This section reports the band gaps of 7 crystals that contain magnesium. The values were computed at the PBE level using GPAW. Each crystal structure had first been relaxed using PBEsol. Mean atomic masses are taken from the formula of each crystal.

```
crystal   structure  mean atomic mass (u)  band gap (eV)
MgGa6Ir6     P6/mmm                122.77           0.00
MgSb2        I4/mcm                 89.27           0.00
Ba2MgWO6      Fm-3m                 57.88           2.92
MgHf2O5        Cmcm                 57.66           4.98
Mg2SeS         P3m1                 39.91           2.72
MgZn3O4          Cm                 35.56           1.32
MgBC          P-6m2                 15.71           0.00
```

In this table, the band gap and the mean atomic mass show no clear relation. A mean band gap of 3.07 eV is found for the 3 crystals that contain oxygen. The rest of the table gives a mean of 0.68 eV. The band gaps obtained with PBE usually fall below the measured ones.